### Table of density of states near the Fermi level and density for crystals of two elements

For 10 crystals of two elements, we calculated the density of states near the Fermi level and density with r2SCAN-L, using VASP, and gathered the results in the table. The average atomic mass comes from the chemical formula rather than from the calculations.

```
crystal             mean atomic mass (u)  DOS within 0.2 eV of the Fermi level (states/eV per atom)  density (g/cm³)
Re3Sn (Pm-3n)                      169.3                                                        1.1             17.4
TiPt (CsCl type)                   121.5                                                        1.4             12.6
HgS (rock salt)                    116.3                                                        0.5              9.0
PtSi2 (Pnnm)                        83.8                                                        0.3              8.6
MoC (P6_3/mmc)                      54.0                                                        0.4              8.5
Zr3Sn (Pm-3n)                       98.1                                                        1.4              7.3
PdTe (zinc blende)                 117.0                                                        0.9              7.1
VAl (Cmmm)                          39.0                                                        0.6              4.6
Al2Cu (I4_1/amd)                    39.2                                                        0.3              4.4
TiAl3 (Cu3Au type)                  32.2                                                        0.6              3.5
```

A higher density mostly comes with a higher mean atomic mass. PtSi2 and PdTe go against this trend. PtSi2 has the higher density (8.6 g/cm³ against 7.1 g/cm³), yet its mean atomic mass is lower, at 83.8 u against 117.0 u. At first glance PdTe should be the denser crystal, since its atoms are heavier than those of PtSi2. But each atom also has more space, 27.4 Å³ compared with 16.2 Å³. Because density is mean atomic mass over volume per atom, that larger volume is what puts PdTe behind. Split the table in two. The 3 crystals that contain aluminium average 4.2 g/cm³ in density, the others 10.1 g/cm³.